**Table of effective electron mass and minimum direct gap for crystals of space group P-3m1**

The table lists the effective electron mass and minimum direct gap of 10 crystals of space group P-3m1, calculated with GLLB-SC in GPAW. Before these calculations, the crystal structures had been relaxed with rev-vdW-DF2. Mean atomic mass is fixed by the formula and is not a result of the calculations.

```
crystal      mean atomic mass (u)  electron mass (mₑ)  minimum direct gap (eV)
CdBi4Te7                   153.46                 0.2                    0.711
GeBi2Sb2Se7                107.24                 0.2                    0.431
Ge2As2Te5                  103.68                 0.1                    0.630
Sc2Ge2Te5                   97.02                 0.5                    1.204
MoTeSe                     100.84                 0.6                    1.442
Y2Ge2Te5                   106.79                 0.4                    1.529
Sc2Ge2Se5                   70.00                 0.3                    1.316
ZrPtS4                      69.09                 0.6                    1.707
WMoTe4                     131.70                 0.5                    1.203
Sc2Ge2S5                    43.94                 0.4                    1.555
```

- Down the group, the effective electron mass goes up at some steps and down at others: Sc2Ge2S5 0.4 mₑ, Sc2Ge2Se5 0.3 mₑ, Sc2Ge2Te5 0.5 mₑ.
- In most cases, a crystal with a larger effective electron mass also has a larger minimum direct gap.
- Compare Sc2Ge2Te5 and Y2Ge2Te5: the effective electron mass of Sc2Ge2Te5 is larger (0.5 mₑ against 0.4 mₑ), but its minimum direct gap is smaller (1.204 eV against 1.529 eV).
- Of the crystals, 6 contain germanium. Their mean effective electron mass is 0.3 mₑ, against 0.5 mₑ for the others.